For 6 point defects in crystals that contain bromine, the maximum atomic spin moment and maximum gap near the Fermi level were computed at the LAK level with VASP. The results are collected in the table. The calculations were performed on structures previously relaxed at the r2SCAN level.

| crystal | crystal structure | defect | max. spin moment of an atom (μB) | max. gap near the Fermi level (eV) |
|---|---|---|---|---|
| Li3BrCl2 | Immm | Te-doped, cell of 30 atoms | 0.44 | 3.817 |
| Cs2AgBiBr6 | Fm-3m | Te-doped, cell of 30 atoms | 0.46 | 0.904 |
| Mg4AsBr3Cl2 | P-62m | Te-doped, cell of 30 atoms | 0.48 | 1.524 |
| K2BrCl | R-3m | Se-doped, cell of 28 atoms | 0.53 | 2.702 |
| CsRbIBr | P4/mmm | S-doped, cell of 32 atoms | 0.53 | 2.225 |
| Mg2VBr6 | P-31m | 16.7% Se | 2.35 | 1.132 |

Within this set of crystals, the maximum gap near the Fermi level shows no evident dependence on the maximum atomic spin moment. The maximum gap near the Fermi level ranges from 0.904 eV for Te-doped Cs2AgBiBr6 to 3.817 eV for Te-doped Li3BrCl2. The mean maximum gap near the Fermi level amounts to 2.681 eV among the 3 crystals that contain chlorine and to 1.420 eV among the rest.